With MACE-MPA-0 in MACE 0.3.16, the formation energy, density and mean nearest-neighbour distance were calculated for 14 crystals that contain ruthenium. The results are listed in the table. The mean atomic mass was not calculated here. It is given by the chemical formula alone.

```
crystal        structure  formation energy (eV/atom)  density (g/cm³)  mean atomic mass (u)  mean nearest-neighbour distance (Å)
AgRu           NiAs type                        0.54             11.1                   104                               2.7447
RhRu           CsCl type                        0.51             11.6                   102                               2.6698
RuWN              P4/nmm                       -0.12             14.3                   100                               2.3325
CeRuSi            P4/nmm                       -0.76              7.4                    90                               2.6470
CoRu2              P-62m                        0.11             11.2                    87                               2.5907
Ni2PtRuSi2Ge2         P1                       -0.46              9.0                    77                               2.3792
Ru7Si4             P-6m2                       -0.25              8.8                    75                               2.4171
HfRuSn2O6           C2/m                       -1.86              7.7                    61                               2.1239
TaRuO4            P2_1/c                       -1.96              9.1                    58                               2.0323
Sr2HfRuO6           C2/m                       -2.73              6.9                    55                               2.1321
Ni6IrRuSi8            Pm                       -0.54              7.1                    54                               2.3097
V3Co2RuSi3          Imm2                       -0.17              5.8                    51                               2.3590
CoRuB2            P2_1/m                       -0.24              8.5                    45                               2.0430
MgRuO3              Pnma                       -1.72              5.6                    35                               2.0062
```

The mean nearest-neighbour distance ranges from 2.0062 Å for MgRuO3 to 2.7447 Å for AgRu. Crystals with a higher mean atomic mass mostly have a larger mean nearest-neighbour distance as well. This is a tendency, not a strict rule. HfRuSn2O6 is an exception. Its mean atomic mass is higher than that of V3Co2RuSi3 (61 u against 51 u). Yet its mean nearest-neighbour distance, 2.1239 Å, is smaller than that of V3Co2RuSi3, 2.3590 Å.